**Crystals of space group Cc that contain phosphorus: volume per atom, maximum zone-centre phonon frequency without LO shift and lattice parameter c**

Listed here are 6 crystals of space group Cc that contain phosphorus with their volume per atom, maximum zone-centre phonon frequency without LO shift and lattice parameter c. All values were calculated with PET-OMAD-S in UPET 0.3.1.

| crystal | volume per atom (Å³) | max. phonon at Γ, no LO shift (cm⁻¹) | c (Å) |
|---|---|---|---|
| TaNb2P3 | 15.53 | 394.9 | 6.11 |
| Ga2BP3 | 16.71 | 669.9 | 6.19 |
| AlGa2P3 | 20.23 | 428.1 | 6.67 |
| AgHgPS3 | 20.99 | 440.2 | 7.60 |
| Ga2InP3 | 21.75 | 365.3 | 6.82 |
| ZnSnAsP | 23.59 | 329.5 | 7.03 |

On the whole, the volume per atom follows the lattice parameter c, with a larger lattice parameter c usually accompanied by a larger volume per atom. For AgHgPS3 and Ga2InP3, the tendency is reversed. Although AgHgPS3 has the larger lattice parameter c (7.60 Å against 6.82 Å), its volume per atom of 20.99 Å³ is smaller than that of Ga2InP3, 21.75 Å³. Among these crystals, the largest lattice parameter c belongs to AgHgPS3, at 7.60 Å, and the smallest to TaNb2P3, at 6.11 Å.